## Computed values of lattice parameter b and lattice parameter a for crystals of space group I2_12_12_1 that contain tellurium

For 10 crystals of space group I2_12_12_1 that contain tellurium, the lattice parameter b and lattice parameter a were obtained from PET-OMat-S calculations carried out with UPET 0.3.1, and the results are collected in the following table.

```json
[
  {"crystal": "MgCdTeSe", "b (Å)": 6.326, "a (Å)": 6.325},
  {"crystal": "InAuTeS", "b (Å)": 6.146, "a (Å)": 6.190},
  {"crystal": "InAgTeS", "b (Å)": 6.340, "a (Å)": 6.148},
  {"crystal": "AlAgTeS", "b (Å)": 6.298, "a (Å)": 5.943},
  {"crystal": "InCuTeS", "b (Å)": 5.934, "a (Å)": 5.927},
  {"crystal": "Al3AgAsPTe2", "b (Å)": 5.833, "a (Å)": 5.835},
  {"crystal": "AlCuTeS", "b (Å)": 5.697, "a (Å)": 5.734},
  {"crystal": "ZnSnTeC", "b (Å)": 5.505, "a (Å)": 5.368},
  {"crystal": "ZnHg2Te3", "b (Å)": 7.963, "a (Å)": 4.512},
  {"crystal": "Zn2HgTe3", "b (Å)": 7.613, "a (Å)": 4.503}
]
```

Of all the entries, ZnHg2Te3 shows the largest lattice parameter b (7.963 Å) and ZnSnTeC the smallest (5.505 Å). In these data the lattice parameter a shows no consistent dependence on the lattice parameter b. Averaged over the 3 crystals that contain zinc, the lattice parameter b is 7.027 Å. For the remaining crystals the average is 6.082 Å. Replacing one element by its heavier congeners gives InCuTeS 5.934 Å, InAgTeS 6.340 Å, InAuTeS 6.146 Å, and the lattice parameter b changes direction along the way.